# C-axis Drude plasma energy, c-axis product of resistivity and mean free path and density of states near the Fermi level of crystals that contain nitrogen

Table lists 8 crystals that contain nitrogen with c-axis Drude plasma energy, c-axis product of resistivity and mean free path and density of states near the Fermi level, calculated with r2SCAN+D3(BJ)-ATM in the unnamed plane-wave code. Before the runs, all structures had been relaxed with PBEsol. The mean atomic mass column comes from the formula, not from the calculations.

| crystal | mean atomic mass (u) | c-axis Drude plasma energy (eV) | c-axis product of resistivity and mean free path (×10⁻¹⁶ Ω m²) | DOS within 0.2 eV of the Fermi level (states/eV per atom) |
|---|---|---|---|---|
| TaSiN2 (P3m1) | 59 | 1.35 | 50.028 | 0.664 |
| Ti2N (I4_1/amd) | 37 | 2.71 | 25.203 | 0.406 |
| Al2N (I4_1/amd) | 23 | 3.98 | 22.518 | 0.370 |
| Zr3CN (R3m) | 60 | 2.65 | 17.490 | 0.643 |
| TaAlN2 (P3m1) | 59 | 3.77 | 10.713 | 0.481 |
| TaGaN2 (P3m1) | 70 | 4.68 | 9.746 | 0.409 |
| W2N (I4_1/amd) | 127 | 5.22 | 9.671 | 0.533 |
| Nb3CN (R3m) | 61 | 5.50 | 9.266 | 0.496 |

Crystals with a higher c-axis Drude plasma energy mostly have a smaller c-axis product of resistivity and mean free path. Ti2N and Zr3CN go against the trend. C-axis Drude plasma energy: 2.71 eV and 2.65 eV. C-axis product of resistivity and mean free path: 25.203 ×10⁻¹⁶ Ω m² and 17.490 ×10⁻¹⁶ Ω m², so the c-axis product of resistivity and mean free path of Ti2N is larger. Range of c-axis Drude plasma energy: from 1.35 eV for TaSiN2 to 5.50 eV for Nb3CN.